Values of density of states near the Fermi level and energy above the bulk for sheets that contain tin

We calculated density of states near the Fermi level and energy above the bulk for 10 sheets that contain tin. The method was rev-vdW-DF2 and the program was Quantum ESPRESSO 7.5. The results are collected in the table below.

| crystal | form | DOS within 0.2 eV of the Fermi level (states/eV per atom) | energy above the bulk (J/m²) |
|---|---|---|---|
| GeSnPbTe4 | single layer | 0.579 | 0.443 |
| TaSnSe4 | single layer | 0.440 | 0.321 |
| CrWSn2S8 | 2 layers | 0.424 | 0.795 |
| SnPbTeSe2 | 2 layers | 0.380 | 0.432 |
| SnPbNF | 2 layers | 0.308 | 0.717 |
| SnPbSe3 | 2 layers | 0.292 | 0.392 |
| SiSnPbC | 2 layers | 0.274 | 0.344 |
| CuSnO2 | 3 layers | 0.257 | 0.287 |
| CuSn2O3 | 2 layers | 0.198 | 0.417 |
| Si4SnPbC4 | single layer | 0.180 | 0.532 |

GeSnPbTe4 has the highest density of states near the Fermi level in the table, 0.579 states/eV per atom. At the other end, Si4SnPbC4 has the lowest density of states near the Fermi level, 0.180 states/eV per atom. We find no clear trend connecting density of states near the Fermi level and energy above the bulk for these crystals.